For this sheet I ran TM calculations in VASP on 10 point defects in crystals that contain oxygen. The table gives the resulting maximum gap near the Fermi level and maximum atomic spin moment. All structures were first relaxed with r2SCAN, and I used them as they were.

| crystal | crystal structure | defect | max. gap near the Fermi level (eV) | max. spin moment of an atom (μB) |
|---|---|---|---|---|
| PbTiO3 | P4mm | Re-doped, cell of 40 atoms | 0.7 | 2.055 |
| GeO2 | P4_12_12 | Fe-doped, cell of 24 atoms | 1.1 | 3.074 |
| SrTiO3 | I4/mcm | Re-doped, cell of 40 atoms | 1.2 | 1.857 |
| CaO | rock salt | 3.7% Ge | 1.4 | 0.707 |
| SnO2 | P4_2/mnm | Mn-doped, cell of 24 atoms | 1.4 | 2.750 |
| Mg2GeO4 | spinel | Ag-doped, cell of 56 atoms | 1.9 | 0.415 |
| CaCl2O4 | – | Ca vacancy, sheet, cell of 27 atoms | 2.1 | 0.079 |
| AlAgSiO4 | I-4 | B-doped, cell of 35 atoms | 2.1 | 0.134 |
| LiNbO3 | R3c | 7.14% Te | 2.2 | 0.189 |
| SrSiO3 | C2/c | Ga-doped, cell of 30 atoms | 4.2 | 0.217 |

Crystals with a larger maximum atomic spin moment mostly have a smaller maximum gap near the Fermi level. I note an exception in Ga-doped SrSiO3 and the Ca vacancy in CaCl2O4: Ga-doped SrSiO3 has the larger maximum atomic spin moment (0.217 μB, against 0.079 μB for the Ca vacancy in CaCl2O4), while its maximum gap near the Fermi level of 4.2 eV is larger than the 2.1 eV of the Ca vacancy in CaCl2O4. I find the largest maximum gap near the Fermi level for Ga-doped SrSiO3 (4.2 eV) and the smallest for Re-doped PbTiO3 (0.7 eV).